**Results for crystals that contain molybdenum: degree of spin polarisation near the Fermi level, net spin moment per atom and density of states near the Fermi level**

For 10 crystals that contain molybdenum, the degree of spin polarisation near the Fermi level, net spin moment per atom and density of states near the Fermi level were calculated with r2SCAN using the unnamed code. The results are given in the table below. Unlike the other columns, the mean atomic mass was derived from the chemical formula rather than from the calculations.

```
crystal,degree of spin polarisation (%),net moment per atom (μB),mean atomic mass (u),DOS within 0.2 eV of the Fermi level (states/eV per atom)
Ba2CoMoO6 (Fm-3m),100.0,0.300,52.55,0.46
MoSnO4 (Cmmm),99.9,0.333,46.44,0.26
NiMoO3 (R-3),76.6,0.204,40.53,0.30
Sr2TiMoO6 (I4/m),67.5,0.189,41.51,0.32
NbCo6Mo (P4/mmm),53.0,0.680,67.81,0.86
Ni3Ag4Mo (R3m),37.6,0.233,87.94,0.74
CoMo (P4/mmm),25.2,0.785,77.44,0.76
CrMoC2 (P4/mmm),19.2,0.505,42.99,0.33
TaCrMoC3 (P3m1),18.0,0.368,60.82,0.45
Zr2TiMoN4 (P3m1),7.3,0.191,47.79,0.35
```

On the whole, the density of states near the Fermi level and the mean atomic mass rose together: crystals whose density of states near the Fermi level was higher mostly also had a higher mean atomic mass. The trend was broken by Sr2TiMoO6 and MoSnO4: although the density of states near the Fermi level was higher for Sr2TiMoO6 (0.32 states/eV per atom) than for MoSnO4 (0.26 states/eV per atom), the mean atomic mass of Sr2TiMoO6 was lower, at 41.51 u against 46.44 u. A further exception was found for NbCo6Mo and Ni3Ag4Mo. Although the density of states near the Fermi level of NbCo6Mo was higher (0.86 states/eV per atom vs. 0.74 states/eV per atom), its mean atomic mass of 67.81 u was lower than the 87.94 u of Ni3Ag4Mo. The density of states near the Fermi level ranged from 0.26 states/eV per atom for MoSnO4 to 0.86 states/eV per atom for NbCo6Mo. Averaged over the 3 crystals that contain cobalt, the density of states near the Fermi level was 0.69 states/eV per atom, whereas the average over the rest was 0.39 states/eV per atom.